## Table of band gaps for crystals that contain oxygen

The table below gives the band gaps of 6 crystals that contain oxygen, calculated with PBE in GPAW. The geometries were taken from an earlier relaxation with PBEsol. Mean atomic masses are taken from the formulae and do not come from the calculations.

```
crystal    structure  mean atomic mass (u)  band gap (eV)
Ta2NbWO6          Cm                    73           0.00
Zr2SiGeO8       Pmm2                    34           1.73
Y2AsPO8        I-4m2                    34           4.36
SiO2          I4/mmm                    20           6.57
MgZn3O4           Cc                    36           1.35
WMo2TeO12         Cm                    43           0.82
```

Where the mean atomic mass is higher, the band gap is generally smaller.